**Calculated density of states near the Fermi level and formation energy of crystals of space group P-3m1**

Calculations with PBE in VASP yielded the density of states near the Fermi level and formation energy of 10 crystals of space group P-3m1, which are listed below. The values of the mean atomic mass derive from the formula of each crystal, not from the calculations.

```
crystal	DOS within 0.2 eV of the Fermi level (states/eV per atom)	formation energy (eV/atom)	mean atomic mass (u)
Na2VF6	0.658	-2.81	23
Cu2SiSnO4	0.307	-0.87	42
MgHfCu2S4	0.481	-0.77	57
Cs2TiWI6	0.464	-0.76	126
TiMo3N4	0.436	-0.71	49
ZrW2C3	0.462	-0.21	82
CrAuSe2	0.247	-0.16	102
Ru2Ge3	0.531	-0.09	84
IrMo	0.826	-0.07	144
Co2CuAuSn2	0.734	0.09	103
```

Crystals with a higher formation energy tend to have a higher mean atomic mass as well. One departure from the trend involves Ru2Ge3 and Cs2TiWI6: Ru2Ge3 has the higher formation energy of the two (-0.09 eV/atom versus -0.76 eV/atom) but the lower mean atomic mass (84 u versus 126 u).

For MgHfCu2S4 and Cs2TiWI6, the formation energy is almost equal (-0.77 eV/atom and -0.76 eV/atom), but the mean atomic mass is 57 u and 126 u, respectively. Of all entries, Co2CuAuSn2 shows the highest formation energy, 0.09 eV/atom, and Na2VF6 the lowest, -2.81 eV/atom.